## A table of maximum zone-centre phonon frequency without LO shift and minimum optical phonon frequency for crystals of two elements

This table shows the maximum zone-centre phonon frequency without LO shift and minimum optical phonon frequency of 11 crystals of two elements. None of the values is measured: all were calculated in UPET with PET-MAD-S 1.6+D3(BJ).

| crystal | max. phonon at Γ, no LO shift (cm⁻¹) | min. optical phonon at Γ (cm⁻¹) |
|---|---|---|
| CuBr (P4/nmm) | 171.24 | 42.42 |
| RuSn2 (rutile) | 262.14 | 37.01 |
| CuCl (wurtzite) | 280.15 | 33.52 |
| Sb2S3 (Pnma) | 330.53 | 26.69 |
| Si3As4 (P31c) | 435.41 | 58.91 |
| P2S3 (P-1) | 475.74 | 16.82 |
| SiS2 (Ibam) | 625.80 | 79.03 |
| GeO2 (P6_222) | 1042.37 | −121.78 |
| Te2C (Pbcn) | 1097.21 | 19.27 |
| C5Br4 (P2_1/c) | 1510.87 | 16.78 |
| SrC2 (C2/m) | 1923.62 | 73.85 |

The minimum optical phonon frequency of SiS2, 79.03 cm⁻¹, is the highest in the table, while that of GeO2, −121.78 cm⁻¹, is the lowest. No clear connection between the minimum optical phonon frequency and the maximum zone-centre phonon frequency without LO shift can be seen among the crystals listed.

The phonon frequencies below follow the usual convention: imaginary frequencies are written as negative numbers. Any negative value therefore tells us that this form of the structure is not stable.